Computed Poisson's ratio and lattice parameter a in crystals with the cubic perovskite structure

Here are the Poisson's ratio and lattice parameter a I got for 12 crystals with the cubic perovskite structure. All values were calculated in UPET with PET-MAD-S 1.6.

```
crystal  Poisson's ratio  a (Å)
NaMoS3              0.40   4.74
CsPbI3              0.30   6.35
CsSrF3              0.29   4.76
MoPbO3              0.37   3.99
KBaF3               0.35   4.66
CsSnF3              0.33   4.73
RbPbI3              0.33   6.32
TlHgCl3             0.35   5.25
BaCuF3              0.41   4.22
RbMgF3              0.22   4.06
SrGeO3              0.20   3.81
TlPbI3              0.35   6.26
```

There was no clear trend between the Poisson's ratio and the lattice parameter a in this set. The lowest Poisson's ratio belonged to SrGeO3 (0.20) and the highest Poisson's ratio to BaCuF3 (0.41).